### Calculated values: ionisation energy, electron affinity and band gap of films that contain gallium

The following 9 films that contain gallium are shown with ionisation energy, electron affinity and band gap. The calculations used PBE and were run in SIESTA 5.4.2. Before these calculations, all crystal structures had been relaxed with LDA.

| crystal | crystal structure | film | ionisation energy (eV) | electron affinity (eV) | band gap (eV) |
|---|---|---|---|---|---|
| Ga3As2N(11-20) | P3m1 | 3.7 Å | 5.378 | 3.189 | 2.19 |
| AlGa4As3P2(11-20) | R3m | 3.9 Å | 5.315 | 3.538 | 1.78 |
| Ga2GeTe(11-20) | R3m | 4.2 Å | 4.900 | 3.674 | 1.23 |
| Ga3AlAs4(010) | Cm | 9.9 Å | 5.120 | 3.712 | 1.41 |
| GaAlSb2(11-20) | R3m | 8.6 Å | 4.545 | 3.866 | 0.68 |
| Ga2AsP(11-20) | R3m | 7.8 Å | 5.006 | 3.918 | 1.09 |
| InGaZnO4(11-20) | R3m | 6.6 Å | 6.207 | 4.395 | 1.81 |
| Ga2O3(100) | C2/m | 5.9 Å | 6.939 | 4.565 | 2.37 |
| GaAgO2(11-20) | P3m1 | 4.6 Å | 5.957 | 4.804 | 1.15 |

At 2.37 eV, the band gap of Ga2O3(100) is the largest here. The band gap of GaAlSb2(11-20), 0.68 eV, is the smallest. The band gap and the ionisation energy tend to go together. A larger band gap usually comes with a higher ionisation energy. An exception is AlGa4As3P2(11-20). It has a larger band gap than GaAgO2(11-20) (1.78 eV and 1.15 eV), yet a lower ionisation energy (5.315 eV and 5.957 eV).